**Maximum atomic spin moment and formation energy of crystals of two elements, calculated values**

For this sheet I ran PBE calculations in GPAW 26.7.0 on 9 crystals of two elements. The table gives the resulting maximum atomic spin moment and formation energy. I obtained the mean atomic mass from the formula of each crystal, not from the calculations.

| crystal | max. spin moment of an atom (μB) | mean atomic mass (u) | formation energy (eV/atom) |
|---|---|---|---|
| CrO2 (P4_2/mnm) | 2.029 | 28.00 | −1.8917 |
| FeCo2 (P-6m2) | 2.423 | 57.90 | 0.0711 |
| FeCo2 (CdI2 type) | 2.501 | 57.90 | 0.0388 |
| CoCu (P-3m1) | 1.673 | 61.24 | 0.0610 |
| Co7W (Pmm2) | 1.709 | 74.55 | 0.0587 |
| NiPd (P-6m2) | 0.825 | 82.56 | 0.0888 |
| CeY (R-3m) | 0.581 | 114.51 | 0.1003 |
| FeW3 (Fm-3m) | 1.942 | 151.84 | 0.1575 |
| CoW7 (Im-3m) | 1.391 | 168.23 | 0.1114 |

In most cases, the crystal with the higher mean atomic mass also has the higher formation energy. One counterexample is Co7W compared with FeCo2 (P-6m2). Its mean atomic mass is higher (74.55 u versus 57.90 u), while its formation energy is lower (0.0587 eV/atom versus 0.0711 eV/atom).